We calculated the Fermi velocity and density of states near the Fermi level of 11 elemental crystals using PBE as implemented in VASP 6.6.1, and the results are collected in the following table. Structural relaxation preceded these calculations and was done with PBEsol.

\begin{tabular}{lrrr}
\hline
crystal & structure & mean Fermi velocity (×10⁵ m/s) & DOS within 0.2 eV of the Fermi level (states/eV per atom) \\
\hline
Zn & hcp & 13.753 & 0.198 \\
Ga & Cmce & 7.604 & 0.205 \\
Sn & I4\_1/amd & 12.943 & 0.467 \\
Mo & bcc & 8.051 & 0.616 \\
Ru & hcp & 6.992 & 0.771 \\
Co & P6\_3/mmc & 3.256 & 0.900 \\
Ti & P6/mmm & 2.301 & 0.949 \\
Ta & bcc & 6.111 & 1.304 \\
V & bcc & 4.074 & 1.714 \\
Sc & hcp & 2.477 & 1.907 \\
Pd & P6\_3/mmc & 2.368 & 2.131 \\
\hline
\end{tabular}

Among the crystals in the table, Pd has the highest density of states near the Fermi level (2.131 states/eV per atom), whereas Zn has the lowest (0.198 states/eV per atom). In general, a higher Fermi velocity goes along with a lower density of states near the Fermi level in this set. Not all pairs follow the trend. For Ta, the Fermi velocity is higher than for Co (6.111 ×10⁵ m/s against 3.256 ×10⁵ m/s), while the density of states near the Fermi level of Ta (1.304 states/eV per atom) is higher than that of Co (0.900 states/eV per atom).